For 10 films that contain carbon, the ionisation energy and minimum direct gap below were calculated with LDA using Quantum ESPRESSO 7.5. Before these calculations, each structure was relaxed with PBE.

| crystal | crystal structure | film | ionisation energy (eV) | minimum direct gap (eV) |
|---|---|---|---|---|
| CO2(101) | P4_12_12 | 9.9 Å | 9.698 | 4.664 |
| Si2CN4(100) | Aea2 | 13.8 Å | 6.863 | 3.670 |
| Li2CO3(001) | C2/c | 11.5 Å | 6.368 | 5.133 |
| SrCO3(010) | Pnma | 10.3 Å | 6.307 | 3.745 |
| BaCO3(11-20) | R3m | 5.4 Å | 5.604 | 4.120 |
| SiC(110) | zinc blende | 9.3 Å, H-capped | 5.256 | 1.968 |
| Si2GeC(11-20) | P3m1 | 7.1 Å | 4.902 | 0.353 |
| Al2CO(010) | Ima2 | 7.8 Å | 4.458 | 0.519 |
| ZrSiC2(11-20) | R3m | 9.9 Å | 3.906 | 0.859 |
| Rb2PdC2(11-20) | P-3m1 | 10.9 Å | 2.665 | 1.268 |

Of these crystals, CO2(101) has the highest ionisation energy, at 9.698 eV, and Rb2PdC2(11-20) the lowest ionisation energy, at 2.665 eV. As a rule, the minimum direct gap is larger where the ionisation energy is higher. Si2GeC(11-20) and Rb2PdC2(11-20) run against the tendency. Si2GeC(11-20) has the higher ionisation energy, 4.902 eV against 2.665 eV, yet the smaller minimum direct gap, 0.353 eV against 1.268 eV. Averaged over the 5 crystals that contain oxygen, the ionisation energy is 6.487 eV. Over the others it is 4.718 eV.